Calculated effective electron mass and minimum direct gap for 17 crystals of space group Cm are given in the table. The calculations used PBEsol as implemented in CP2K 2026.2. The mean atomic mass requires no calculation beyond the formula itself.

```
crystal      mean atomic mass (u)  electron mass (mₑ)  minimum direct gap (eV)
ZrHf3O8                     62.89                3.92                    4.973
LaLu3Y2O9                   65.71                0.95                    3.724
Zn2Cd2SeS3                  66.34                0.11                    1.100
Ta3SbN4O4                   65.39                1.37                    2.175
Ta3BiN4O4                   72.65                1.05                    1.163
B4Sb2AsP                    49.08                0.29                    0.911
Al5GaP3N3                   28.30                0.28                    0.359
Al2InSbAs2                  73.40                0.05                    0.573
In2SiGeO7                   40.21                0.29                    2.365
Rb3TaNb2O9                  51.14                0.71                    2.569
Zn4Te3S                     84.55                0.10                    0.526
Al2Ga2InAs5                 68.28                0.04                    0.534
Sc3AlO6                     25.78                1.54                    3.788
Al4Sb2AsP                   57.17                0.33                    0.941
La2TaSbO8                   59.04                1.39                    3.396
La3YO6                      60.16                0.94                    3.878
AlGa3B2N6                   28.48                0.38                    2.841
```

The largest effective electron mass in the table belongs to ZrHf3O8 (3.92 mₑ), and the smallest to Al2Ga2InAs5 (0.04 mₑ). There is a general tendency for the effective electron mass to be larger in crystals whose minimum direct gap is larger, with some departures. Compare AlGa3B2N6 with Ta3BiN4O4. The minimum direct gap is 2.841 eV for AlGa3B2N6 and 1.163 eV for Ta3BiN4O4, so it is larger for AlGa3B2N6, yet the effective electron mass of AlGa3B2N6, 0.38 mₑ, is smaller than the 1.05 mₑ of Ta3BiN4O4. Al2InSbAs2 and Al5GaP3N3 do not follow the tendency either. For Al2InSbAs2 the minimum direct gap is larger (0.573 eV, as opposed to 0.359 eV for Al5GaP3N3), whereas its effective electron mass is smaller, 0.05 mₑ compared with 0.28 mₑ. The 9 crystals that contain oxygen have a mean effective electron mass of 1.35 mₑ, against 0.20 mₑ for the others.